Listed below are 21 films with (001) faces together with their mean nearest-neighbour distance and surface energy. These quantities were computed with SevenNet-0, and the calculations were run in SevenNet.

| crystal | crystal structure | film | mean nearest-neighbour distance (Å) | surface energy (J/m²) |
|---|---|---|---|---|
| Pd(001) | fcc | 9.8 Å | 2.74 | 1.24 |
| CoIr2(001) | C2/c | 6.5 Å | 2.61 | 2.48 |
| MgTi2O5(001) | Cmcm | 15.2 Å | 1.87 | 1.03 |
| PdSe2(001) | Pa-3 | 6.3 Å | 2.48 | −0.02 |
| AlGaCu2O4(001) | Pnnm | 5.8 Å | 1.85 | 0.92 |
| CoNiSi4(001) | C2/m | 12.8 Å | 2.29 | 1.20 |
| MgF2(001) | rutile | 6.2 Å | 1.91 | 0.91 |
| ScAlO3(001) | C2/m | 12.8 Å | 1.93 | 0.89 |
| LaBi(001) | rock salt | 6.7 Å | 3.25 | 0.40 |
| CoRh(001) | C2/m | 11.8 Å | 2.50 | 1.83 |
| Ta4C5(001) | I4/m | 4.4 Å | 2.13 | 1.67 |
| HfC(001) | rock salt | 9.3 Å | 2.26 | 1.72 |
| ZrNi4As2(001) | P4_2/mnm | 7.4 Å | 2.41 | 1.31 |
| CdO(001) | rock salt | 14.1 Å | 2.38 | 0.51 |
| TiSi2(001) | Cmcm | 8.9 Å | 2.47 | 1.35 |
| IrO2(001) | Pa-3 | 4.9 Å | 1.91 | 0.90 |
| Al4SiO8(001) | C2/m | 14.8 Å | 1.78 | 1.57 |
| YCrO4(001) | I4_1/a | 8.4 Å | 1.82 | 0.47 |
| Co(001) | fcc | 5.2 Å | 2.49 | 2.50 |
| SiO2(001) | rutile | 8.1 Å | 1.71 | 2.50 |
| TaCuS3(001) | Pnma | 17.5 Å | 2.30 | 0.17 |

The largest mean nearest-neighbour distance in the table belongs to LaBi(001), with 3.25 Å. The smallest mean nearest-neighbour distance is that of SiO2(001), with 1.71 Å. The values given here reveal no systematic dependence of the mean nearest-neighbour distance on the surface energy. With surface energies of 2.48 J/m² and 2.50 J/m², CoIr2(001) and SiO2(001) are nearly alike in this respect. Their mean nearest-neighbour distances, however, are 2.61 Å and 1.71 Å respectively.